**Results for films with (010) faces: work function and density of states near the Fermi level**

For 7 films with (010) faces, the work function and density of states near the Fermi level were calculated with AM05 using SIESTA, and the results are given below.

```
crystal,crystal structure,film,work function (eV),DOS within 0.2 eV of the Fermi level (states/eV per atom)
VMoH(010),Cm,4.7 Å,3.43,0.9
TiTaSi2(010),–,"8 Å, Ta at the surface",3.59,0.7
VNi2(010),–,"7 Å, V at the surface",3.99,1.3
VCrNi4(010),–,"7 Å, Cr at the surface",4.14,1.3
VNi4Mo(010),–,"7 Å, Mo at the surface",4.16,1.3
TaNb(010),Cmme,9.4 Å,4.30,1.4
PtSi(010),Pnma,5.5 Å,4.75,0.4
```

At the upper end of the range of work function lies PtSi(010) with 4.75 eV. At the lower end lies VMoH(010) with 3.43 eV. No clear relation between the density of states near the Fermi level and the work function is seen in this table.